# Calculated shear modulus, mean nearest-neighbour distance and bulk modulus of crystals of four elements

For 11 crystals of four elements, the table gives the shear modulus, mean nearest-neighbour distance and bulk modulus as calculated with SevenNet-0 in SevenNet. The mean atomic mass is not a result of the calculations but follows directly from the formula.

```
crystal      structure  mean atomic mass (u)  shear modulus (GPa)  mean nearest-neighbour distance (Å)  bulk modulus (GPa)
Hf4Ni4SiPb3      P-43m                133.20                 36.0                                2.584               138.7
Zr5HfAgAu2        Fmm2                126.27                 21.5                                3.010               113.3
Hf2VRu3Si3        Amm2                 88.38                 45.9                                2.526               198.8
LiMn6In3Sb3      P-6m2                 80.49                 22.7                                2.712                64.0
Na2Ag2TeSe      P4/nmm                 78.05                 10.0                                2.921                28.7
VWSiN             Pmm2                 69.22                 48.3                                2.215               274.8
CrWMo2N4         P-3m1                 60.47                 84.0                                2.145               313.0
LaCrPO          P4/nmm                 59.47                 35.2                                2.426                59.0
Y6ScAlN8          C2/m                 44.84                 81.8                                2.359               161.2
SiGeSn2O8         Immm                 38.84                107.0                                1.884               214.8
TiSi2SnO8         Immm                 29.23                127.7                                1.841               231.4
```

Of the crystals in the table, CrWMo2N4 has the highest bulk modulus, 313.0 GPa, and Na2Ag2TeSe the lowest bulk modulus, 28.7 GPa. As a tendency, the shear modulus is higher in those crystals whose bulk modulus is higher. Zr5HfAgAu2 and LaCrPO depart from this pattern. The bulk modulus is higher for Zr5HfAgAu2 (113.3 GPa) than for LaCrPO (59.0 GPa), yet the shear modulus of Zr5HfAgAu2, at 21.5 GPa, is lower than the 35.2 GPa found for LaCrPO. Among the crystals, 3 contain nitrogen. Their bulk moduli average 249.7 GPa, those of the others 131.1 GPa. These calculations leave open whether all the crystals can be made, and a number of them exist only on paper.